**Lattice parameter a and minimum optical phonon frequency of crystals of the Cu3Au type**

The table holds calculated lattice parameter a and minimum optical phonon frequency of 12 crystals of the Cu3Au type. Method: PET-MAD-S 1.6. Program: UPET.

```
crystal,a (Å),min. optical phonon at Γ (cm⁻¹)
BaSn3,4.97,-85.07
SrSn3,4.85,-68.08
CaSn3,4.73,-30.82
LiAg3,4.05,81.29
Al3Cu,3.87,114.41
ScPt3,3.98,116.43
Al3Ag,4.01,119.06
NbIr3,3.90,126.29
RhRu3,3.79,131.08
Al3Rh,3.83,147.07
YAl3,4.25,154.32
Ni3Si,3.47,209.57
```

Ni3Si has the highest minimum optical phonon frequency in the table, 209.57 cm⁻¹. The lowest minimum optical phonon frequency belongs to BaSn3, with -85.07 cm⁻¹. Where the minimum optical phonon frequency is higher, the lattice parameter a is mostly smaller. YAl3 does not follow this. Its minimum optical phonon frequency is higher than that of Al3Cu, 154.32 cm⁻¹ against 114.41 cm⁻¹. Yet its lattice parameter a is larger: 4.25 Å against 3.87 Å. 3 crystals contain tin. Their mean minimum optical phonon frequency is -61.32 cm⁻¹. For the others it is 133.28 cm⁻¹. The table gives the phonon frequencies. Imaginary frequencies are written as negative numbers. Where one occurs, the structure is not stable as given.